Calculation of density and volume per atom for crystals that contain niobium

Below, 15 crystals that contain niobium are listed together with their density and volume per atom, which were obtained from PBEsol calculations in VASP.

\begin{tabular}{lrr}
\hline
crystal & density (g/cm³) & volume per atom (Å³) \\
\hline
TiNb3H8 (Pm-3m) & 6.177 & 7.5 \\
ZrHfNb2O8 (Pm) & 7.396 & 10.9 \\
ZrHfNbGeO8 (Pm) & 6.944 & 11.2 \\
TaNbV2Ni12 (Fmm2) & 9.876 & 11.3 \\
Nb2Si3C5 (R3m) & 4.670 & 11.7 \\
Ta2Nb2CN2 (Pmm2) & 11.767 & 11.8 \\
NbCo4W (P-6m2) & 11.932 & 11.9 \\
KNaTaNbO6 (R3m) & 5.724 & 12.5 \\
HfNb5B4 (P4/m) & 9.007 & 12.7 \\
YNbC2 (R-3m) & 6.634 & 12.9 \\
Nb2SnPb3O9 (P4/mmm) & 8.895 & 13.3 \\
TaNb5P6 (Amm2) & 7.393 & 15.6 \\
Nb3Cu2TeS6 (Amm2) & 5.569 & 18.0 \\
Hf2TaNbRe2 (C2/m) & 15.393 & 18.0 \\
TaNbIn2Se4 (P-6m2) & 7.406 & 23.0 \\
\hline
\end{tabular}

In this set, the volume per atom and the density appear to be unrelated. Density is obtained as the mean atomic mass divided by the volume per atom. With the mass in u and the volume in Å³, the quotient is multiplied by 1.6605 to give g/cm³. Of all entries, TaNbIn2Se4 has the largest volume per atom, at 23.0 Å³, while TiNb3H8 has the smallest, at 7.5 Å³.